The lattice parameter c, mean nearest-neighbour distance, density and Fermi velocity shown below were not measured but calculated, with PBE in Quantum ESPRESSO, for 11 crystals of the CdI2 type.

```json
[
  {"crystal": "Al2Co", "c (Å)": 6.1212, "mean nearest-neighbour distance (Å)": 2.46, "density (g/cm³)": 4.6, "mean Fermi velocity (×10⁵ m/s)": 4.798},
  {"crystal": "Co2Pd", "c (Å)": 6.3063, "mean nearest-neighbour distance (Å)": 2.50, "density (g/cm³)": 9.9, "mean Fermi velocity (×10⁵ m/s)": 3.691},
  {"crystal": "Co2Rh", "c (Å)": 6.2556, "mean nearest-neighbour distance (Å)": 2.51, "density (g/cm³)": 9.9, "mean Fermi velocity (×10⁵ m/s)": 3.262},
  {"crystal": "Al2Cu", "c (Å)": 6.2037, "mean nearest-neighbour distance (Å)": 2.57, "density (g/cm³)": 4.4, "mean Fermi velocity (×10⁵ m/s)": 10.097},
  {"crystal": "Ta2Ag", "c (Å)": 2.6423, "mean nearest-neighbour distance (Å)": 2.64, "density (g/cm³)": 14.3, "mean Fermi velocity (×10⁵ m/s)": 4.783},
  {"crystal": "Ta2Ge", "c (Å)": 5.7420, "mean nearest-neighbour distance (Å)": 2.66, "density (g/cm³)": 13.2, "mean Fermi velocity (×10⁵ m/s)": 3.716},
  {"crystal": "NaGe2", "c (Å)": 5.1097, "mean nearest-neighbour distance (Å)": 2.72, "density (g/cm³)": 3.8, "mean Fermi velocity (×10⁵ m/s)": 4.961},
  {"crystal": "BaSi2", "c (Å)": 5.3516, "mean nearest-neighbour distance (Å)": 2.74, "density (g/cm³)": 4.2, "mean Fermi velocity (×10⁵ m/s)": 5.466},
  {"crystal": "PdTe2", "c (Å)": 5.2139, "mean nearest-neighbour distance (Å)": 2.74, "density (g/cm³)": 7.9, "mean Fermi velocity (×10⁵ m/s)": 6.318},
  {"crystal": "Al2Si", "c (Å)": 6.7317, "mean nearest-neighbour distance (Å)": 2.75, "density (g/cm³)": 2.9, "mean Fermi velocity (×10⁵ m/s)": 13.666},
  {"crystal": "Ag2Au", "c (Å)": 7.1619, "mean nearest-neighbour distance (Å)": 2.92, "density (g/cm³)": 12.8, "mean Fermi velocity (×10⁵ m/s)": 12.784}
]
```

Of all the crystals listed, Ag2Au has the largest mean nearest-neighbour distance (2.92 Å) and Al2Co the smallest (2.46 Å). As a rule of thumb for this table, a larger mean nearest-neighbour distance mostly comes with a higher Fermi velocity, even if not every pair of crystals follows it. An exception can be found in NaGe2 and Al2Cu. With 2.72 Å, NaGe2 has a larger mean nearest-neighbour distance than Al2Cu with 2.57 Å, yet its Fermi velocity (4.961 ×10⁵ m/s) is lower than the Fermi velocity of Al2Cu (10.097 ×10⁵ m/s). The mean nearest-neighbour distance of BaSi2 (2.74 Å) is almost equal to that of Al2Si (2.75 Å), and yet their values of Fermi velocity are clearly apart: 5.466 ×10⁵ m/s for BaSi2 and 13.666 ×10⁵ m/s for Al2Si.